## Phosphorus-doped crystals: calculated change in volume per atom and distance to the site's neighbours

For 7 phosphorus-doped crystals, the change in volume per atom and distance to the site's neighbours were calculated with SevenNet-0+D3(BJ) using SevenNet, and the values are given below.

| crystal | crystal structure | defect | change in volume (%) | mean distance to neighbours (Å) |
|---|---|---|---|---|
| SiO2 | P4_2/mnm | P-doped, cell of 24 atoms | 7.828 | 2.05 |
| GaAlN2 | P3m1 | P-doped, cell of 36 atoms | 4.101 | 2.24 |
| SiSn | wurtzite | P-doped, cell of 36 atoms | 0.133 | 2.61 |
| WMo3S8 | Pmm2 | P-doped, cell of 24 atoms | −0.389 | 2.43 |
| ZrHfS4 | P-3m1 | P-doped, cell of 36 atoms | −0.572 | 2.58 |
| As2Te3 | R-3m | P-doped, cell of 35 atoms | −1.633 | 2.67 |
| SnS2 | P6_3mc | P-doped, cell of 24 atoms | −1.747 | 2.59 |

The smallest change in volume per atom was calculated for P-doped SnS2 and the largest for P-doped SiO2, with values of −1.747 % and 7.828 % respectively. A tendency is seen for the distance to the site's neighbours to fall as the change in volume per atom rises: a larger change in volume per atom mostly goes with a smaller distance to the site's neighbours. One exception is given by P-doped SiSn, whose change in volume per atom (0.133 %) is larger than that of P-doped ZrHfS4 (−0.572 %) while its distance to the site's neighbours (2.61 Å) is larger than that of P-doped ZrHfS4 (2.58 Å).